Below are 14 crystals that contain manganese. Their maximum atomic spin moments come from calculations with HSEsol, run in the unnamed code. A different method, PBEsol, was used to relax the structures first. The mean atomic mass is not a calculated result. It follows directly from the formula of each crystal.

```
crystal      structure  max. spin moment of an atom (μB)  mean atomic mass (u)
Sr2MnAlO5F        Pmmm                             2.504                 35.62
Mn2SiGe           P2_1                             2.750                 52.65
MnHgSeS            R3m                             3.207                 91.64
Mn2ZnO4         I4_1/a                             3.320                 34.18
MnAlBi2O6           R3                             3.444                 59.59
Ba2Mn3As2O2     I4/mmm                             3.516                 69.04
SrMnTeO           Cmcm                             3.603                 71.54
MnMoN2           P-6m2                             3.644                 44.73
TiMn3O6             R3                             3.985                 30.87
LiVMnO4           Cmcm                             4.062                 25.26
MnCu2SnS4        I-42m                             4.150                 53.62
K2MnF4          I4/mmm                             4.204                 29.88
Mn2ZnS3           Immm                             4.358                 45.24
BaMn2Pb2        I4/mmm                             4.386                132.32
```

The maximum atomic spin moment is largest for BaMn2Pb2 (4.386 μB) and smallest for Sr2MnAlO5F (2.504 μB). We find no clear trend connecting maximum atomic spin moment and mean atomic mass for these crystals. Compare Mn2ZnS3 with BaMn2Pb2. With a maximum atomic spin moment of 4.358 μB and 4.386 μB, the two are close. With a mean atomic mass of 45.24 u and 132.32 u, they are not.